Table of effective hole mass, effective electron mass, density and mean nearest-neighbour distance for crystals that contain gallium

For 6 crystals that contain gallium, the effective hole mass, effective electron mass, density and mean nearest-neighbour distance given below were calculated with RPBE using VASP 6.6.1.

| crystal | structure | hole mass (mₑ) | electron mass (mₑ) | density (g/cm³) | mean nearest-neighbour distance (Å) |
|---|---|---|---|---|---|
| TaGaC2 | P6_3mc | 0.7 | 0.434 | 8.2 | 2.05 |
| GaBSbP | P3m1 | 0.2 | 0.390 | 4.8 | 2.18 |
| Sc5GaN6 | P2/m | 0.4 | 0.255 | 4.5 | 2.24 |
| GaAlN2 | P3m1 | 0.6 | 0.220 | 4.5 | 1.94 |
| VGaSi2O8 | I-4m2 | 1.9 | 2.687 | 4.3 | 1.70 |
| AlGaInP3 | P3m1 | 0.2 | 0.106 | 3.6 | 2.43 |

A larger effective hole mass tends to go with a larger effective electron mass. Although the effective hole mass of GaAlN2 is larger than that of GaBSbP (0.6 mₑ against 0.2 mₑ), its effective electron mass is smaller (0.220 mₑ against 0.390 mₑ). The largest effective electron mass, 2.687 mₑ, belongs to VGaSi2O8, the smallest, 0.106 mₑ, to AlGaInP3.